Here are 10 crystals with the rutile structure, with their band gap, lattice parameter a and density as calculated with r2SCAN using the unnamed code. No calculation was needed for the mean atomic mass, which the formula determines.

```
crystal,band gap (eV),a (Å),mean atomic mass (u),density (g/cm³)
HgBr2,1.2,7.008,120,6.09
WSe2,0.0,6.145,114,8.84
SnSe2,0.0,6.482,92,5.50
SnO2,1.8,4.760,50,6.90
RuO2,0.0,4.480,44,7.09
VO2,0.0,4.540,28,4.72
TiO2,2.2,4.597,27,4.25
MgF2,8.1,4.626,21,3.17
SiO2,6.5,4.185,20,4.27
MgH2,4.4,4.484,9,1.45
```

Where the band gap is larger, the density is mostly lower. The tendency has exceptions, among them SnO2 and VO2. Although the band gap of SnO2 is larger, at 1.8 eV against 0.0 eV, its density is higher: 6.90 g/cm³ against 4.72 g/cm³.